## Crystals of space group Pmm2 that contain oxygen and their calculated lattice parameter c, lattice parameter b and mean nearest-neighbour distance

Listed below are the calculated lattice parameter c, lattice parameter b and mean nearest-neighbour distance of 7 crystals of space group Pmm2 that contain oxygen. All values come from PET-OMAD-S+D3(BJ) calculations carried out in UPET.

```json
[
  {"crystal": "Hf3GeO8", "c (Å)": 5.23, "b (Å)": 6.985, "mean nearest-neighbour distance (Å)": 1.941},
  {"crystal": "ZrHf2TiO8", "c (Å)": 5.12, "b (Å)": 7.007, "mean nearest-neighbour distance (Å)": 1.986},
  {"crystal": "ZrHf3O8", "c (Å)": 5.11, "b (Å)": 7.090, "mean nearest-neighbour distance (Å)": 2.054},
  {"crystal": "Zr3HfO8", "c (Å)": 5.12, "b (Å)": 7.115, "mean nearest-neighbour distance (Å)": 2.063},
  {"crystal": "Ta2O5", "c (Å)": 6.17, "b (Å)": 7.273, "mean nearest-neighbour distance (Å)": 1.924},
  {"crystal": "TiWO5", "c (Å)": 6.01, "b (Å)": 7.287, "mean nearest-neighbour distance (Å)": 1.864},
  {"crystal": "KHf2BiO6", "c (Å)": 4.12, "b (Å)": 8.199, "mean nearest-neighbour distance (Å)": 2.124}
]
```

The largest lattice parameter c in the table belongs to Ta2O5, at 6.17 Å, and the smallest to KHf2BiO6, at 4.12 Å. The table shows a tendency for the mean nearest-neighbour distance to be smaller in crystals whose lattice parameter c is larger. One exception concerns Zr3HfO8 and ZrHf3O8. The lattice parameter c is larger for Zr3HfO8 (5.12 Å) than for ZrHf3O8 (5.11 Å), while the mean nearest-neighbour distance of Zr3HfO8, at 2.063 Å, is larger than that of ZrHf3O8, at 2.054 Å.